## Crystals of space group P4/mmm that contain iodine: density and volume per atom

For 9 crystals of space group P4/mmm that contain iodine, the table gives the density and volume per atom as calculated with PBE in the unnamed plane-wave code. The mean atomic mass column is derived from the formula, not computed.

```
crystal	mean atomic mass (u)	density (g/cm³)	volume per atom (Å³)
I	127	3.9	53.8
YTaI6	129	4.4	49.1
Mg2I	59	2.1	46.4
SrAgI3	115	4.7	40.9
MgSI	61	2.6	38.9
KZnI3	97	4.2	38.3
Cd3I	116	6.4	29.9
LaNiI	108	6.3	28.3
GeI	100	6.2	26.9
```

- I has the largest volume per atom in the table, 53.8 Å³, and GeI the smallest volume per atom, 26.9 Å³.
- A larger volume per atom tends to go with a lower density.
- YTaI6 and MgSI are an exception. With 49.1 Å³ against 38.9 Å³, YTaI6 has the larger volume per atom, yet its density of 4.4 g/cm³ is higher than the 2.6 g/cm³ of MgSI.
- YTaI6 is denser than MgSI despite its larger volume per atom, because its atoms are heavier on average (129 u against 61 u).